**Sheets that contain tellurium, calculated electron affinity and mean nearest-neighbour distance**

For 9 sheets that contain tellurium, the electron affinity and mean nearest-neighbour distance were computed at the PBEsol level in SIESTA and are listed here.

| crystal | electron affinity (eV) | mean nearest-neighbour distance (Å) |
|---|---|---|
| Re3Te2Se2Br | 5.03 | 2.5800 |
| Bi2Te2S | 4.86 | 2.9135 |
| Sc2Te3 | 4.79 | 2.8589 |
| Sb2Te3 | 4.26 | 3.0367 |
| SnSb2Te4 | 4.23 | 3.0595 |
| WGeTe3 | 4.23 | 2.5895 |
| WMoTe4 | 3.69 | 2.7540 |
| WMo2Te2S4 | 3.65 | 2.4648 |
| GeTe | 3.46 | 2.7353 |

At the top of the range for electron affinity was Re3Te2Se2Br with 5.03 eV. At the bottom was GeTe with 3.46 eV. We found no clear connection between the electron affinity and the mean nearest-neighbour distance of these crystals. The mean electron affinity was 3.86 eV among the 3 crystals that contain tungsten and 4.44 eV among the rest.